### Table of work function and density of states near the Fermi level for a set of films that contain vanadium

Listed below are the work function and density of states near the Fermi level of 9 films that contain vanadium. All values are calculated, with PBE as the method and CP2K as the program. The geometries were not relaxed in the present calculations. They had been relaxed earlier with LDA.

| crystal | crystal structure | film | work function (eV) | DOS within 0.2 eV of the Fermi level (states/eV per atom) |
|---|---|---|---|---|
| TiVCo2Si2(010) | P2_1/m | 7.2 Å | 4.6 | 1.1 |
| VMoN2(11-20) | P6_3/mmc | 5.6 Å | 3.9 | 0.9 |
| VRuO4(010) | P2_1/c | 7.1 Å | 5.2 | 0.7 |
| VO2(100) | – | 11 Å, O at the surface | 5.6 | 0.6 |
| V2CO(11-20) | R-3m | 8.7 Å | 3.9 | 0.6 |
| TiVSi4(001) | P2/c | 8.7 Å | 4.8 | 0.6 |
| VBC(11-20) | P-6m2 | 5.5 Å | 5.0 | 0.6 |
| VWO4(010) | Cmmm | 10.1 Å | 5.3 | 0.6 |
| Ta5VC6(100) | C2/m | 6.6 Å | 3.5 | 0.4 |

The data do not show any evident connection between the work function and the density of states near the Fermi level. The work function ranges from 3.5 eV for Ta5VC6(100) to 5.6 eV for VO2(100). A distinction can be drawn between the 3 crystals that contain carbon, with a mean work function of 4.1 eV, and the rest, with 4.9 eV.